The table lists the outward shift of the neighbours and maximum gap near the Fermi level of 10 point defects in crystals that contain nitrogen, all calculated with LDA in Quantum ESPRESSO 7.5.

| crystal | crystal structure | defect | mean outward shift of neighbours (Å) | max. gap near the Fermi level (eV) |
|---|---|---|---|---|
| Al2GaInN4 | P-42m | Ga-on-In antisite, cell of 32 atoms | -0.14 | 2.14 |
| Ge3N4 | P31c | N vacancy (site 1 of 4), cell of 27 atoms | -0.10 | 0.71 |
| ScAlN2 | R-3m | Al-on-Sc antisite, +2% biaxial strain in the (0001) plane, cell of 32 atoms | -0.06 | 0.64 |
| Sc2AlN3 | P-3m1 | Al-on-Sc antisite, cell of 24 atoms | -0.06 | 0.49 |
| GaN | zinc blende | N vacancy, cell of 31 atoms | -0.06 | 2.55 |
| YScInN3 | P3m1 | Sc-on-In antisite, cell of 24 atoms | -0.05 | 0.85 |
| Si2GeN4 | R3m | N vacancy (site 1 of 4), cell of 27 atoms | -0.02 | 1.10 |
| AlBN2 | P-4m2 | N vacancy, −1.2% biaxial strain in the (001) plane, cell of 63 atoms | 0.02 | 2.15 |
| Y2Sc3N5 | R-3m | Y vacancy, cell of 29 atoms | 0.17 | 0.56 |
| GaAl3N4 | P3m1 | Al vacancy (site 3 of 3), cell of 31 atoms | 0.22 | 2.91 |

Knowing the outward shift of the neighbours of a crystal in this table tells us little about its maximum gap near the Fermi level. On average, the maximum gap near the Fermi level is 2.53 eV for the 3 crystals that contain gallium and 0.93 eV for the others. We find the largest maximum gap near the Fermi level for the Al vacancy in GaAl3N4, at 2.91 eV, and the smallest maximum gap near the Fermi level for the Al-on-Sc antisite in Sc2AlN3, at 0.49 eV.